Films with (110) faces: electron affinity and band gap

Using VASP with PBE, the electron affinity and band gap of 7 films with (110) faces were calculated, and they are listed in the following table. The calculations used crystal structures that had been relaxed beforehand with PBEsol.

| crystal | crystal structure | film | electron affinity (eV) | band gap (eV) |
|---|---|---|---|---|
| SiC(110) | zinc blende | 15.4 Å, H-capped | 3.40 | 1.68 |
| SiGe(110) | C2/c | 9.9 Å, H-capped | 3.40 | 1.35 |
| GaInP2(110) | I-42d | 8.0 Å | 3.98 | 1.31 |
| CdS(110) | zinc blende | 6.2 Å | 4.02 | 1.82 |
| Sn(110) | diamond | 11.5 Å, H-capped | 4.07 | 0.38 |
| GaP(110) | zinc blende | 13.5 Å | 4.35 | 0.94 |
| SnSeS(110) | Imma | 8.0 Å | 5.05 | 0.73 |

The largest band gap belongs to CdS(110), at 1.82 eV, while Sn(110) has the smallest, at 0.38 eV. Crystals with a larger electron affinity mostly have a smaller band gap. Compared with SiGe(110), CdS(110) has a larger electron affinity (4.02 eV against 3.40 eV) but a larger band gap (1.82 eV against 1.35 eV), which runs against the trend. Although CdS(110) and Sn(110) are close in electron affinity (4.02 eV against 4.07 eV), their band gaps are clearly apart: 1.82 eV for CdS(110) and 0.38 eV for Sn(110).